Table of crystals of space group C2/m with volume per atom and density

The following table holds volume per atom and density of 8 crystals of space group C2/m, as computed with MACE-MPA-0 in MACE 0.3.16. Unlike the other columns, the mean atomic mass is read off the formula rather than computed.

| crystal | mean atomic mass (u) | volume per atom (Å³) | density (g/cm³) |
|---|---|---|---|
| GaIn2Te3 | 113.69 | 29.37 | 6.428 |
| NiPd | 82.56 | 13.28 | 10.320 |
| ZrTa2N3 | 82.52 | 11.43 | 11.987 |
| Gd2O3 | 72.50 | 14.76 | 8.156 |
| VWSn2S8 | 60.72 | 21.95 | 4.593 |
| SnO2 | 50.24 | 14.46 | 5.768 |
| Li8AlGaIn4As2 | 47.58 | 17.95 | 4.402 |
| Co4PtSi10 | 47.44 | 13.57 | 5.806 |

- The density is highest for ZrTa2N3 (11.987 g/cm³) and lowest for Li8AlGaIn4As2 (4.402 g/cm³).
- The table shows the density mostly following the mean atomic mass: higher mean atomic mass, higher density.
- Not every pair follows the pattern. For GaIn2Te3 and ZrTa2N3, the mean atomic masses are 113.69 u and 82.52 u, so GaIn2Te3 has the higher mean atomic mass, yet the densities are 6.428 g/cm³ and 11.987 g/cm³, and the density of GaIn2Te3 is the lower one.
- The larger volume per atom explains why GaIn2Te3 is less dense than ZrTa2N3 despite its heavier atoms. The volume per atom is 29.37 Å³ for GaIn2Te3 and 11.43 Å³ for ZrTa2N3, and density equals mean atomic mass over volume per atom.